**Table of maximum atomic spin moment, gap between filled and empty levels and substitution energy for chromium-doped crystals**

For 12 chromium-doped crystals we calculated maximum atomic spin moment, gap between filled and empty levels and substitution energy with r2SCAN, using VASP 6.6.1, and collected the results in the table.

| crystal | crystal structure | defect | max. spin moment of an atom (μB) | gap between filled and empty levels (eV) | substitution energy (eV) |
|---|---|---|---|---|---|
| Al2SiO5 | Pnma | Cr-doped, cell of 32 atoms | 1.8 | 2.0 | 3.93 |
| SiC | P6_3mc | Cr-doped, cell of 48 atoms | 2.1 | 1.4 | 2.51 |
| MgO | rock salt | Cr-doped, cell of 54 atoms | 3.7 | 1.0 | 3.14 |
| Cd2GeSn2O8 | C2/m | Cr-doped, cell of 26 atoms | 2.1 | 0.5 | -0.80 |
| ZnSnP2 | I-42d | Cr-doped, cell of 32 atoms | 2.5 | 0.4 | 0.77 |
| Si | diamond | Cr-doped, cell of 54 atoms | 2.7 | 0.3 | 2.39 |
| CuSbS2 | Pnma | Cr-doped, cell of 32 atoms | 4.0 | 0.3 | 0.18 |
| Cu2ZnSnS4 | I-42m | Cr-doped, cell of 40 atoms | 3.6 | 0.2 | 0.71 |
| Cu2O | Pn-3m | Cr-doped, cell of 24 atoms | 4.0 | 0.1 | -0.38 |
| Cu2ZnSnSe4 | I-4 | Cr-doped, cell of 32 atoms | 4.0 | 0.0 | 0.25 |
| MnSnO3 | R-3 | Cr-doped, cell of 40 atoms | 4.5 | 0.0 | -0.88 |
| ZnS | wurtzite | Cr-doped, cell of 36 atoms | 3.7 | 0.0 | 1.16 |

Averaged over the 3 crystals that contain silicon, the gap between filled and empty levels is 1.2 eV, against 0.3 eV for the rest. The maximum atomic spin moment and the gap between filled and empty levels tend to move in opposite directions: a larger maximum atomic spin moment usually comes with a smaller gap between filled and empty levels. Compare Cr-doped MgO with Cr-doped Si. With 3.7 μB, Cr-doped MgO has a larger maximum atomic spin moment than Cr-doped Si (2.7 μB), and still its gap between filled and empty levels of 1.0 eV is larger than that of Cr-doped Si, which is 0.3 eV. The defect energies are for neutral defects, with atoms exchanged with the pure elements.